**Crystals that contain nitrogen: band gap, effective hole mass and effective electron mass**

We ran mBJ calculations in VASP 6.6.1 for 9 crystals that contain nitrogen. The table shows the resulting band gap, effective hole mass and effective electron mass. Structure relaxation was done separately, with PBE.

| crystal | structure | band gap (eV) | hole mass (mₑ) | electron mass (mₑ) |
|---|---|---|---|---|
| ZrGe2N4 | R3m | 1.8 | 0.761 | 0.191 |
| YInN2 | R-3m | 2.5 | 0.721 | 0.244 |
| Mg2GeSnN4 | Pc | 3.0 | 0.783 | 0.291 |
| AlN | wurtzite | 5.2 | 0.746 | 0.333 |
| Sc2AlGaN4 | P4/mmm | 1.5 | 0.381 | 0.349 |
| Mg4Si3GeN8 | P1 | 4.8 | 1.868 | 0.373 |
| Si3Ge3N8 | Imm2 | 3.4 | 0.858 | 0.390 |
| Y2Sc2AlInN6 | C2 | 2.0 | 0.655 | 0.514 |
| Sc2AlInN4 | P2/m | 2.3 | 0.533 | 0.663 |

In this table, band gap and effective hole mass tend to rise together. Compare YInN2 (band gap 2.5 eV, effective hole mass 0.721 mₑ) with ZrGe2N4 (band gap 1.8 eV, effective hole mass 0.761 mₑ). Here the crystal with the larger band gap has the smaller effective hole mass. Among the entries, 4 contain germanium. Their effective hole mass averages 1.068 mₑ, while the other crystals average 0.607 mₑ.